Calculated defect formation energy and maximum shift of a host atom of oxygen interstitials

Listed: 8 oxygen interstitials, with their defect formation energy and maximum shift of a host atom from PBEsol calculations in VASP 6.6.1.

<table>
<tr><th>crystal</th><th>crystal structure</th><th>defect</th><th>defect formation energy (eV)</th><th>max. shift of a host atom (Å)</th></tr>
<tr><td>Ti</td><td>hcp</td><td>O interstitial, cell of 37 atoms</td><td>-6.0</td><td>0.042</td></tr>
<tr><td>NaBi</td><td>P4/mmm</td><td>O interstitial, cell of 33 atoms</td><td>-2.1</td><td>0.319</td></tr>
<tr><td>MoP</td><td>WC type</td><td>O interstitial, +1.2% biaxial strain in the (0001) plane, cell of 37 atoms</td><td>0.0</td><td>0.129</td></tr>
<tr><td>PdPtSi</td><td>I-4m2</td><td>O interstitial, +3% biaxial strain in the (001) plane, cell of 25 atoms</td><td>0.1</td><td>0.244</td></tr>
<tr><td>KFeCl4</td><td>P2_1/c</td><td>O interstitial, cell of 25 atoms</td><td>0.4</td><td>0.868</td></tr>
<tr><td>ScAlN2</td><td>R-3m</td><td>O interstitial, cell of 29 atoms</td><td>1.0</td><td>0.455</td></tr>
<tr><td>MgAlInO4</td><td>R3m</td><td>O interstitial, cell of 29 atoms</td><td>1.7</td><td>0.821</td></tr>
<tr><td>GeSn3O8</td><td>Immm</td><td>O interstitial, cell of 25 atoms</td><td>2.2</td><td>0.705</td></tr>
</table>

Of all entries, the O interstitial in KFeCl4 has the largest maximum shift of a host atom and the O interstitial in Ti the smallest: 0.868 Å and 0.042 Å. Maximum shift of a host atom and defect formation energy mostly rise together: a larger maximum shift of a host atom usually means a higher defect formation energy. An exception: the maximum shift of a host atom of the O interstitial in KFeCl4 is larger than that of the O interstitial in GeSn3O8 (0.868 Å against 0.705 Å), but its defect formation energy is lower (0.4 eV against 2.2 eV). Defects: neutral. Reference for exchanged atoms: the pure elements.